Results for crystals of two elements: mean nearest-neighbour distance and formation energy

Calculations with PET-OMat-S in UPET 0.3.1 yield the mean nearest-neighbour distance and formation energy of 9 crystals of two elements, which the table collects.

| crystal | mean nearest-neighbour distance (Å) | formation energy (eV/atom) |
|---|---|---|
| Tl3Ru (P4_2/mnm) | 2.750 | 0.2314 |
| PtRu (P4/mmm) | 2.742 | 0.0774 |
| AuSb3 (P4/mmm) | 2.812 | 0.0580 |
| HfNb3 (P4/mmm) | 2.886 | 0.0452 |
| Co3Rh (P-6m2) | 2.490 | 0.0394 |
| SiGe (Pmma) | 2.406 | 0.0185 |
| Al7Co (P2/m) | 2.664 | -0.0576 |
| LiPb (Fd-3m) | 3.220 | -0.1884 |
| NbAs (WC type) | 2.644 | -0.6556 |

The highest formation energy in the table belongs to Tl3Ru, the lowest formation energy to NbAs. The table shows no clear relation between mean nearest-neighbour distance and formation energy. A nearly equal mean nearest-neighbour distance, 2.664 Å for Al7Co and 2.644 Å for NbAs, does not mean a similar formation energy. The values are -0.0576 eV/atom and -0.6556 eV/atom.